# Calculated Poisson's ratio, Debye temperature and volume per atom of crystals that contain copper

In this table you will find 19 crystals that contain copper. I computed their Poisson's ratio, Debye temperature and volume per atom with MACE-MPA-0, running MACE.

```
crystal                 Poisson's ratio  elastic Debye temperature (K)  volume per atom (Å³)
TaCu (WC type)                     0.44                         155.44                15.227
MgCdCu2O4 (Pm)                     0.40                         294.49                12.992
NiCuAgSn (P2_1/m)                  0.38                         228.64                15.508
Al4CuAu (Cccm)                     0.37                         293.53                16.304
ZnCu3S4 (P3m1)                     0.36                         290.75                18.579
Th2Cu (I4/mcm)                     0.35                         157.19                26.055
CuAgPtIr (P3m1)                    0.35                         265.60                15.049
AlCoCuIr (F-43m)                   0.34                         355.14                12.767
ZnCu5O6 (Amm2)                     0.34                         360.71                11.227
VCu3 (P6_3/mmc)                    0.34                         354.05                12.707
Mg2AlCuS4 (I-42m)                  0.33                         361.07                20.932
TiAlCoCu (Pmmm)                    0.33                         425.53                13.003
Al2CuAgTe4 (I-42m)                 0.33                         196.37                29.879
Hf2AlCuO6 (R3)                     0.32                         432.53                11.283
AlCuO2 (P6_3/mmc)                  0.31                         592.16                10.317
Hf4CoCu (C2/m)                     0.31                         257.37                18.279
MnCo2Ni2CuPt2 (P4/mmm)             0.30                         376.11                12.775
Co2Ni2Cu (R-3m)                    0.30                         480.11                11.104
LiCuH2 (R-3m)                      0.21                         378.65                 9.355
```

On the whole, crystals with a higher Debye temperature have a smaller volume per atom, though the rule is not strict. Not every pair fits. For Mg2AlCuS4 and CuAgPtIr the Debye temperature is 361.07 K and 265.60 K, the volume per atom 20.932 Å³ and 15.049 Å³, so Mg2AlCuS4 has the larger volume per atom in spite of its higher Debye temperature. If we sort the table by volume per atom, LiCuH2 comes at one end with 9.355 Å³ and Al2CuAgTe4 at the other with 29.879 Å³. For ZnCu5O6 and Mg2AlCuS4 the Debye temperature is nearly the same, 360.71 K and 361.07 K, whereas the volume per atom is clearly different, 11.227 Å³ and 20.932 Å³. Splitting the table into the 3 crystals that contain silver and the rest, I find mean values of volume per atom of 20.145 Å³ and 14.557 Å³.

Keep in mind that some of these crystals exist only on paper, and calculations like these do not show which of them can be made.